**Calculated surface energy, work function and mean nearest-neighbour distance of films with (010) faces**

This entry gives the calculated surface energy, work function and mean nearest-neighbour distance for 6 films with (010) faces, obtained with r2SCAN in the unnamed code.

<table>
<tr><th>crystal</th><th>crystal structure</th><th>film</th><th>surface energy (J/m²)</th><th>work function (eV)</th><th>mean nearest-neighbour distance (Å)</th></tr>
<tr><td>UReB4(010)</td><td>Cmmm</td><td>4.6 Å</td><td>2.8</td><td>3.227</td><td>1.9986</td></tr>
<tr><td>Hf2NbVN4(010)</td><td>Cm</td><td>6.2 Å</td><td>2.7</td><td>3.463</td><td>2.0241</td></tr>
<tr><td>WMoSi2Ge2(010)</td><td>Amm2</td><td>4.6 Å</td><td>2.0</td><td>4.440</td><td>2.5258</td></tr>
<tr><td>TiAl4Co(010)</td><td>Amm2</td><td>7.8 Å</td><td>1.7</td><td>4.330</td><td>2.4977</td></tr>
<tr><td>NiPdGe2(010)</td><td>P2_1/m</td><td>3.5 Å</td><td>1.1</td><td>5.025</td><td>2.4027</td></tr>
<tr><td>NiCuAgSn(010)</td><td>P2_1/m</td><td>8.6 Å</td><td>1.0</td><td>4.600</td><td>2.5932</td></tr>
</table>

At 5.025 eV, the work function of NiPdGe2(010) is the largest in the table. The smallest work function belongs to UReB4(010), with 3.227 eV. Crystals with a larger work function tend to have a lower surface energy, though not in every case. One exception involves WMoSi2Ge2(010) and TiAl4Co(010). The work function of WMoSi2Ge2(010) (4.440 eV) exceeds that of TiAl4Co(010) (4.330 eV), while its surface energy (2.0 J/m²) is higher than that of TiAl4Co(010) (1.7 J/m²).